# Computed density of states near the Fermi level, change in volume per atom and distance to the site's neighbours across point defects in crystals that contain tungsten

For 8 point defects in crystals that contain tungsten, we calculated the density of states near the Fermi level, change in volume per atom and distance to the site's neighbours with PBE as implemented in Quantum ESPRESSO 7.5.

| crystal | crystal structure | defect | DOS within 0.4 eV of the Fermi level (states/eV per atom) | change in volume (%) | mean distance to neighbours (Å) |
|---|---|---|---|---|---|
| Ti3Al2W3C4 | P-3m1 | 16.7% Zr | 0.4 | 2.1 | 2.3188 |
| Ir3WO8 | Immm | Al-doped, cell of 24 atoms | 0.4 | -1.7 | 1.9724 |
| Ti3WC4 | R-3m | 25% B | 0.4 | 2.8 | 2.2451 |
| WMo7N8 | P2/m | 12.5% O | 0.5 | 0.8 | 2.2585 |
| NbW2Mo2 | I4mm | 25% Pb | 0.8 | 4.9 | 2.9075 |
| NbWCN | P3m1 | Sn-doped, cell of 36 atoms | 0.3 | 1.6 | 2.3051 |
| Ti4WC5 | R-3m | 20% N | 0.3 | -0.6 | 2.1921 |
| Nb2WMo | P2/m | 25% Sc | 1.0 | 1.7 | 2.8356 |

The change in volume per atom mostly increases with the distance to the site's neighbours, so a larger distance to the site's neighbours usually means a larger change in volume per atom. A departure from this pattern appears for Sn-doped NbWCN and Ti3WC4 with 25% B. The distance to the site's neighbours is larger for Sn-doped NbWCN (2.3051 Å) than for Ti3WC4 with 25% B (2.2451 Å), yet the change in volume per atom is smaller for Sn-doped NbWCN (1.6 %) than for Ti3WC4 with 25% B (2.8 %).

The largest change in volume per atom in the table belongs to NbW2Mo2 with 25% Pb, at 4.9 %, and the smallest change in volume per atom to Al-doped Ir3WO8, at -1.7 %. For the 3 crystals that contain niobium, the mean change in volume per atom is 2.7 %. The remaining crystals average 0.7 %.